## Table of films that contain nitrogen with their mean nearest-neighbour distance, density of states near the Fermi level, surface energy and work function

The table below lists the mean nearest-neighbour distance, density of states near the Fermi level, surface energy and work function of 7 films that contain nitrogen, all calculated with PBEsol in the unnamed code.

| crystal | crystal structure | film | mean nearest-neighbour distance (Å) | DOS within 0.2 eV of the Fermi level (states/eV per atom) | surface energy (J/m²) | work function (eV) |
|---|---|---|---|---|---|---|
| ThN(001) | rock salt | 12.8 Å | 2.4905 | 0.41 | 1.4 | 1.842 |
| HfN(001) | rock salt | 6.8 Å | 2.1872 | 0.32 | 1.7 | 2.288 |
| Hf4N3(100) | I4/mmm | 9.0 Å | 2.1841 | 0.60 | 1.8 | 2.864 |
| NbVN2(110) | Cmc2_1 | 3.9 Å | 2.0023 | 0.89 | 3.0 | 3.021 |
| ZrTi3N4(010) | C2/m | 4.6 Å | 2.0422 | 0.53 | 3.0 | 3.144 |
| WMoN2(11-20) | P3m1 | 8.7 Å | 1.9786 | 0.55 | 1.5 | 4.236 |
| Cr2N(10-10) | P-31m | 4.1 Å | 1.8838 | 1.38 | 3.0 | 4.289 |

Going up in mean nearest-neighbour distance, the density of states near the Fermi level mostly goes down: a larger mean nearest-neighbour distance tends to come with a lower density of states near the Fermi level. ThN(001) doesn't fit that tendency. Its mean nearest-neighbour distance is larger than that of HfN(001) (2.4905 Å against 2.1872 Å), yet its density of states near the Fermi level is higher (0.41 states/eV per atom against 0.32 states/eV per atom). The highest density of states near the Fermi level here belongs to Cr2N(10-10), at 1.38 states/eV per atom. The lowest density of states near the Fermi level belongs to HfN(001), at 0.32 states/eV per atom.